Data on density of states near the Fermi level and Fermi velocity for crystals of space group R-3m

The table lists density of states near the Fermi level and Fermi velocity for 11 crystals of space group R-3m, calculated with TPSS in VASP.

| crystal | DOS within 0.2 eV of the Fermi level (states/eV per atom) | mean Fermi velocity (×10⁵ m/s) |
|---|---|---|
| CeTi | 2.6 | 2.3 |
| CeHf | 2.4 | 2.6 |
| PtRu | 1.4 | 4.3 |
| AuPd | 0.7 | 4.9 |
| AlNiCu2 | 0.6 | 4.4 |
| AlSb | 0.5 | 13.4 |
| TaVC2 | 0.4 | 5.0 |
| AgPt | 0.4 | 8.4 |
| CaZrBi2 | 0.3 | 5.7 |
| AlPt | 0.3 | 9.8 |
| CaZrAs2 | 0.2 | 5.9 |

A higher density of states near the Fermi level mostly goes with a lower Fermi velocity in this set. Against the trend, AlSb, although its density of states near the Fermi level (0.5 states/eV per atom) is higher than that of CaZrBi2 (0.3 states/eV per atom), has a Fermi velocity of 13.4 ×10⁵ m/s, which is higher than the 5.7 ×10⁵ m/s of CaZrBi2. Splitting the table into the 3 crystals that contain aluminium and the rest gives a mean Fermi velocity of 9.2 ×10⁵ m/s for the first group and 4.9 ×10⁵ m/s for the second. The Fermi velocity is highest for AlSb (13.4 ×10⁵ m/s) and lowest for CeTi (2.3 ×10⁵ m/s).